Calculated Fermi velocity and volume per atom of 6 crystals of space group P4/mmm that contain ruthenium. Method WC, program SIESTA 5.4.2. Mean atomic mass: from the formula, not from the calculations.

```
crystal	mean Fermi velocity (×10⁵ m/s)	volume per atom (Å³)	mean atomic mass (u)
Al2NiRu	5.2	12.64	53.4
MgRu	3.6	15.30	62.7
NiRuGe2	4.0	13.25	76.3
NiRu	3.8	12.00	79.9
TaRu	4.9	15.62	141.0
PtRu	4.7	14.26	148.1
```

Al2NiRu tops the table in Fermi velocity with 5.2 ×10⁵ m/s, and MgRu comes last with 3.6 ×10⁵ m/s. Between Fermi velocity and volume per atom there is no clear trend in these data.